The table below lists minimum direct gap, ionisation energy and electron affinity for 8 films with (001) faces. All values were calculated with HSE06@PBE in GPAW. Before these calculations, the structures were relaxed with PBEsol.

```json
[
  {"crystal": "Si(001)", "crystal structure": "diamond", "film": "12.2 Å, H-capped", "minimum direct gap (eV)": 1.73, "ionisation energy (eV)": 5.33, "electron affinity (eV)": 3.59},
  {"crystal": "YNbO4(001)", "crystal structure": "P2/c", "film": "5.3 Å", "minimum direct gap (eV)": 6.08, "ionisation energy (eV)": 8.45, "electron affinity (eV)": 2.38},
  {"crystal": "LiAlO2(001)", "crystal structure": "P4_12_12", "film": "6.3 Å", "minimum direct gap (eV)": 5.52, "ionisation energy (eV)": 7.67, "electron affinity (eV)": 2.16},
  {"crystal": "ZrO2(001)", "crystal structure": "I4_1/amd", "film": "8.0 Å", "minimum direct gap (eV)": 5.41, "ionisation energy (eV)": 7.15, "electron affinity (eV)": 1.88},
  {"crystal": "HfO2(001)", "crystal structure": "rutile", "film": "4.8 Å", "minimum direct gap (eV)": 4.11, "ionisation energy (eV)": 5.96, "electron affinity (eV)": 1.85},
  {"crystal": "Na2SO4(001)", "crystal structure": "Fddd", "film": "15.4 Å", "minimum direct gap (eV)": 6.67, "ionisation energy (eV)": 8.38, "electron affinity (eV)": 1.72},
  {"crystal": "MgZr2O5(001)", "crystal structure": "Cmcm", "film": "10.4 Å", "minimum direct gap (eV)": 5.44, "ionisation energy (eV)": 6.62, "electron affinity (eV)": 1.30},
  {"crystal": "K2MgH2F2(001)", "crystal structure": "I4/mmm", "film": "13.3 Å", "minimum direct gap (eV)": 4.67, "ionisation energy (eV)": 5.14, "electron affinity (eV)": 0.70}
]
```

Crystals with a larger minimum direct gap mostly have a higher ionisation energy as well. Na2SO4(001) and YNbO4(001) go against this. Na2SO4(001) has the larger minimum direct gap (6.67 eV against 6.08 eV), yet its ionisation energy is lower: 8.38 eV against 8.45 eV. The ionisation energy ranges from 5.14 eV for K2MgH2F2(001) to 8.45 eV for YNbO4(001).